**The Debye temperature and shear modulus of crystals of space group P-4m2 that contain nitrogen**

For 7 crystals of space group P-4m2 that contain nitrogen, the table gives the Debye temperature and shear modulus as LDA calculations in CP2K 2026.2 yield them.

| crystal | elastic Debye temperature (K) | shear modulus (GPa) |
|---|---|---|
| B2AsN | 963 | 190 |
| InBN2 | 669 | 121 |
| In2PN | 314 | 37 |
| ScInN2 | 400 | 45 |
| Ga2PN | 500 | 71 |
| Al3BP2N2 | 820 | 100 |
| ScAlN2 | 611 | 61 |

The table shows a tendency for the shear modulus to increase along with the Debye temperature. Compare Al3BP2N2 with InBN2: the Debye temperature of Al3BP2N2, 820 K, exceeds that of InBN2, 669 K, yet the shear modulus of Al3BP2N2, 100 GPa, is lower than the 121 GPa of InBN2. In2PN has the lowest Debye temperature of the set and B2AsN the highest, with 314 K and 963 K. The 3 crystals that contain boron have a mean Debye temperature of 817 K, the others one of 456 K.